### Calculated lattice parameter a, density, minimum direct gap and formation energy of crystals of space group Pc that contain oxygen

The table below lists the lattice parameter a, density, minimum direct gap and formation energy of 6 crystals of space group Pc that contain oxygen, as calculated with LDA in VASP 6.6.1.

| crystal | a (Å) | density (g/cm³) | minimum direct gap (eV) | formation energy (eV/atom) |
|---|---|---|---|---|
| HfTiO4 | 4.89 | 7.711 | 3.0 | −3.73 |
| ZrTiO4 | 4.92 | 5.300 | 3.0 | −3.66 |
| ScTaO4 | 4.97 | 7.651 | 3.0 | −3.60 |
| TaAlO4 | 4.73 | 7.894 | 3.2 | −3.34 |
| HfGeO4 | 4.80 | 8.621 | 3.9 | −3.02 |
| SnSiO4 | 5.46 | 3.830 | 2.7 | −2.37 |

No crystal in the table exceeded SnSiO4 in lattice parameter a (5.46 Å), and none fell below TaAlO4 (4.73 Å). Crystals with a larger lattice parameter a tended to have a lower density. Compared with ZrTiO4, ScTaO4 had a larger lattice parameter a, 4.97 Å against 4.92 Å, and yet a higher density, 7.651 g/cm³ against 5.300 g/cm³, contrary to the tendency.